### Crystals that contain zirconium: density and density of states near the Fermi level

For 10 crystals that contain zirconium, we calculated the density and density of states near the Fermi level with PBEsol in GPAW 26.7.0, and the results are gathered in the table below. The mean atomic mass is not a calculated result. It follows directly from the chemical formula.

```
crystal             mean atomic mass (u)  density (g/cm³)  DOS within 0.2 eV of the Fermi level (states/eV per atom)
Sc2ZrAs2Se2 (Pmmm)                  69.8            5.316                                                       0.39
Zr2TiC3 (I4/mmm)                    44.4            6.222                                                       0.14
ZrVCo4Si4 (C2/m)                    49.0            6.411                                                       0.59
Zr3HfSi4 (Pm)                       70.6            6.832                                                       0.25
ZrMoSnC (Pmm2)                      79.5            7.085                                                       0.89
ZrNbFe2 (Amm2)                      74.0            8.348                                                       1.25
ZrCo2Sn (Heusler)                   82.0            9.127                                                       0.31
ZrHfIn2 (P2_1/m)                   124.8            9.371                                                       0.65
ZrHf3Si2Ge2 (Pmm2)                 103.5            9.620                                                       0.42
CaZrPt4 (F-43m)                    151.9           14.293                                                       0.55
```

There is a general tendency for the mean atomic mass to be higher in crystals whose density is higher. An exception appears with Zr2TiC3 and Sc2ZrAs2Se2. The mean atomic mass of Zr2TiC3 is lower (44.4 u, against 69.8 u for Sc2ZrAs2Se2), even though Zr2TiC3 has the higher density (6.222 g/cm³, against 5.316 g/cm³). The lower density of Sc2ZrAs2Se2 comes entirely from the space its atoms occupy. Its volume per atom is 21.82 Å³, whereas for Zr2TiC3 it is 11.85 Å³, and this difference is large enough to offset the heavier atoms of Sc2ZrAs2Se2. The highest density in the table belongs to CaZrPt4 (14.293 g/cm³). The lowest density belongs to Sc2ZrAs2Se2 (5.316 g/cm³).